Calculated minimum direct gaps of crystals of four elements

Using Quantum ESPRESSO 7.5 at the PBE+D3(BJ) level, we obtain the minimum direct gaps of 18 crystals of four elements, listed in the table. The structures come from a prior relaxation with PBEsol. We compute the mean atomic mass from the formula rather than from the simulations.

```
crystal             mean atomic mass (u)  minimum direct gap (eV)
ZnCdHgTe3 (P3m1)                   126.9                    0.164
Zn3AlInO6 (R3m)                     39.4                    0.386
Zn3Hg2SeS4 (Imm2)                   80.5                    0.522
GaInAsP (Pmn2_1)                    72.6                    0.537
Ca6SbPN2 (P4/mmm)                   42.1                    0.538
Zn2HgSeS2 (P3m1)                    79.1                    0.604
Be2CdHgS4 (P3m1)                    57.4                    0.943
Li4MgGeO4 (C2/m)                    18.9                    1.145
LaCuC2O6 (R-3)                      32.2                    1.183
AlGa2InP4 (P-4m2)                   50.6                    1.447
MgZnCd2S4 (P222_1)                  55.3                    1.849
NaTlH2O2 (Pm)                       43.6                    2.378
MgZn2Be2O5 (Cm)                     25.3                    2.417
CsNaH2O2 (Pm)                       31.7                    2.679
Al2GaInO6 (R3)                      33.5                    3.419
NaMgHBr2 (Pmmm)                     41.6                    3.996
Mg3ZnSi4N8 (P1)                     22.7                    4.247
CaLi2GeO4 (I-42m)                   23.8                    4.501
```

Among the crystals, CaLi2GeO4 reaches the largest minimum direct gap with 4.501 eV, while ZnCdHgTe3 shows the smallest minimum direct gap with 0.164 eV. Crystals with a higher mean atomic mass mostly have a smaller minimum direct gap. NaMgHBr2 departs from this tendency. Its mean atomic mass is higher than that of Li4MgGeO4 (41.6 u against 18.9 u), but its minimum direct gap is larger (3.996 eV against 1.145 eV). Averaging over the 4 crystals that contain mercury, we obtain a minimum direct gap of 0.558 eV. The remaining crystals average 2.194 eV.